### Table: mean nearest-neighbour distance and minimum direct gap for sheets that contain indium

The mean nearest-neighbour distance and minimum direct gap of 7 sheets that contain indium follow, all computed in VASP with r2SCAN+D4.

| crystal | form | mean nearest-neighbour distance (Å) | minimum direct gap (eV) |
|---|---|---|---|
| GaInS2 | 2 layers | 2.43 | 1.90 |
| GaInTe2 | single layer | 2.68 | 1.77 |
| InSbSe3 | 2 layers | 2.76 | 0.97 |
| InSe | 2 layers | 2.65 | 1.52 |
| GaInSe2 | single layer | 2.56 | 2.08 |
| InTe | turned 180°, Te over Te | 2.82 | 1.64 |
| InS | single layer | 2.52 | 2.38 |

Across the table, mean nearest-neighbour distances and minimum direct gaps mostly move in opposite directions. Exceptions exist, among them GaInTe2 and InSe. The mean nearest-neighbour distance of GaInTe2 is larger (2.68 Å versus 2.65 Å), while its minimum direct gap is larger (1.77 eV versus 1.52 eV).